For 10 crystals that contain samarium we calculated the volume per atom, net spin moment per atom outside the frozen 4f shells and formation energy with PBE+U, using VASP, and collected the results in the table below.

| crystal | structure | volume per atom (Å³) | net moment per atom, without frozen 4f (μB) | formation energy (eV/atom) |
|---|---|---|---|---|
| Sm2EuSe4 | I-42d | 25.75 | 1.000 | −2.20 |
| SmFeO3 | Pnma | 11.96 | 0.000 | −2.85 |
| SmV4Cu3O12 | C2/m | 10.32 | 0.000 | −2.20 |
| SmVO4 | I4_1/amd | 14.51 | 0.000 | −3.19 |
| Sm2Mn2O7 | Fd-3m | 12.00 | 0.545 | −2.82 |
| LaSm3Cr4O12 | Pm | 11.91 | 0.000 | −3.18 |
| BaSmNi2O5 | P4/mmm | 13.17 | 0.333 | −2.30 |
| SmDyV2O6 | Pmc2_1 | 11.86 | 0.000 | −3.28 |
| Sm2Eu3Sb3 | P6_3/mcm | 32.51 | 2.915 | −0.94 |
| BaSmMnO4 | Aem2 | 14.49 | 0.571 | −2.95 |

- Of the crystals listed, Sm2Eu3Sb3 has the largest volume per atom (32.51 Å³) and SmV4Cu3O12 the smallest (10.32 Å³).
- Across the table, a larger volume per atom tends to go with a larger net spin moment per atom outside the frozen 4f shells.
- SmVO4 and Sm2Mn2O7 go against this tendency. SmVO4 has the larger volume per atom of the two (14.51 Å³ against 12.00 Å³), yet its net spin moment per atom outside the frozen 4f shells (0.000 μB) is smaller than that of Sm2Mn2O7 (0.545 μB).